**Point defects in crystals that contain oxygen: maximum atomic spin moment and maximum gap near the Fermi level**

The 10 point defects in crystals that contain oxygen in the following table are characterised by their maximum atomic spin moment and maximum gap near the Fermi level, each value being the result of a calculation with PBE in VASP. The crystal structures used here had been relaxed beforehand with r2SCAN.

| crystal | crystal structure | defect | max. spin moment of an atom (μB) | max. gap near the Fermi level (eV) |
|---|---|---|---|---|
| ZnCdSiGeO6 | R3 | Ga-doped, cell of 40 atoms | 0.08 | 2.386 |
| NaLiNb2O6 | R3 | Li vacancy, cell of 39 atoms | 0.08 | 3.039 |
| ZrGeO4 | P4/nbm | In-doped, cell of 24 atoms | 0.10 | 3.537 |
| TeO2 | P4_12_12 | F interstitial, cell of 25 atoms | 0.21 | 2.095 |
| TaNb2VO10 | Amm2 | 25% Ti | 0.21 | 1.435 |
| SrLaAlO4 | I4mm | Pb-doped, cell of 35 atoms | 0.27 | 2.125 |
| Sc2AlGaO6 | Cm | Cl-doped, cell of 40 atoms | 0.31 | 2.427 |
| AlGa3O6 | R3 | Al vacancy, cell of 39 atoms | 0.42 | 3.084 |
| GeO2 | P4_2/mnm | N-doped, cell of 24 atoms | 0.57 | 0.788 |
| Zr2HfTiO8 | I-4 | Hf vacancy, cell of 47 atoms | 0.59 | 2.582 |

The maximum gaps near the Fermi level range from 0.788 eV for N-doped GeO2 up to 3.537 eV for In-doped ZrGeO4. As far as this set of crystals is concerned, the maximum atomic spin moment gives no clear indication of the maximum gap near the Fermi level.